## Crystals that contain aluminium, with computed elastic constant C13 and formation energy

Listed below are the elastic constant C13 and formation energy of 14 crystals that contain aluminium. None of the values is taken from experiment: each was calculated with PBE, with VASP used for the runs.

| crystal | structure | C13 (GPa) | formation energy (eV/atom) |
|---|---|---|---|
| Al2In | CdI2 type | 38.00 | 0.1572 |
| InAlSb2 | R3m | 22.01 | -0.1275 |
| SrAlCdSi2 | P3m1 | 30.67 | -0.1303 |
| Al3NiAg2 | P4/mmm | 95.00 | -0.2295 |
| ScAlSb2 | R3m | 31.99 | -0.2600 |
| AlIn2As3 | P3m1 | 28.07 | -0.2992 |
| AlGa2AsP2 | P3m1 | 33.74 | -0.4500 |
| Al4GaAs5 | R3m | 31.91 | -0.4587 |
| Al4P2S3 | P-6m2 | 38.57 | -0.4697 |
| Al2CoPt | P4/mmm | 150.07 | -0.7594 |
| Al2RhIr | P4/mmm | 167.99 | -1.0153 |
| AlGaO3 | R32 | 112.38 | -2.4038 |
| La2AlBiO6 | R-3 | 58.44 | -2.6988 |
| YScAl2O6 | P-3m1 | 142.48 | -3.2449 |

The highest elastic constant C13 in the table is found for Al2RhIr, at 167.99 GPa, and the lowest elastic constant C13 for InAlSb2, at 22.01 GPa. The elastic constant C13 and the formation energy are seen to move in opposite directions in most cases, so that crystals with a higher elastic constant C13 tend to show a lower formation energy. If Al2In is compared with AlIn2As3, the tendency is seen to be reversed. The elastic constant C13 of Al2In (38.00 GPa) is higher than that of AlIn2As3 (28.07 GPa), whereas its formation energy (0.1572 eV/atom) is higher than that of AlIn2As3 (-0.2992 eV/atom). Whether all of these crystals can actually be made is not shown by calculations of this kind, and some exist only on paper.